Below are densities of 11 crystals that contain calcium, calculated with PBEsol+D3 using GPAW. The column of mean atomic mass is taken from the formulas alone.

```
crystal      structure  mean atomic mass (u)  density (g/cm³)
CaCuAs        P6_3/mmc                 59.52              5.3
BaCaSn2O6       P4/mmm                 51.08              6.4
Ca3SnO           Pm-3m                 50.99              4.0
Ca6GeSnO2        Fm-3m                 46.38              3.7
SrCaSn2O6       P4/mmm                 46.11              5.9
CaSnO3             R-3                 41.36              5.2
CaAl2      cubic Laves                 31.35              2.5
CaAl2Si2         P-3m1                 30.04              2.5
CaAlSiH           P3m1                 24.04              2.4
CaSO4            F-43m                 22.69              1.5
CaHF            P4/nmm                 20.03              2.6
```

The density is highest for BaCaSn2O6 and lowest for CaSO4, at 6.4 g/cm³ and 1.5 g/cm³ respectively. Crystals with a higher mean atomic mass mostly have a higher density as well.

Compare Ca3SnO with SrCaSn2O6. Ca3SnO has the higher mean atomic mass, 50.99 u against 46.11 u, and still its density of 4.0 g/cm³ is lower than the 5.9 g/cm³ of SrCaSn2O6. Ca3SnO has heavier atoms than SrCaSn2O6, yet it is less dense because they take up more room, with a volume per atom of 21.4 Å³ against 13.0 Å³. Density is mean atomic mass over volume per atom, so the extra volume outweighs the extra mass. The tendency also fails for Ca6GeSnO2 and CaSnO3. Although Ca6GeSnO2 has the higher mean atomic mass of the two (46.38 u versus 41.36 u), its density is lower: 3.7 g/cm³ against 5.2 g/cm³. The lower density of Ca6GeSnO2 comes entirely from the space its atoms occupy. Its volume per atom is 20.7 Å³, compared with 13.2 Å³ for CaSnO3, and this more than offsets its heavier atoms. The mean density is 5.0 g/cm³ among the 5 crystals that contain tin and 2.8 g/cm³ among the others. BaCaSn2O6 and Ca3SnO have nearly the same mean atomic mass, 51.08 u and 50.99 u, but clearly different densities, 6.4 g/cm³ and 4.0 g/cm³.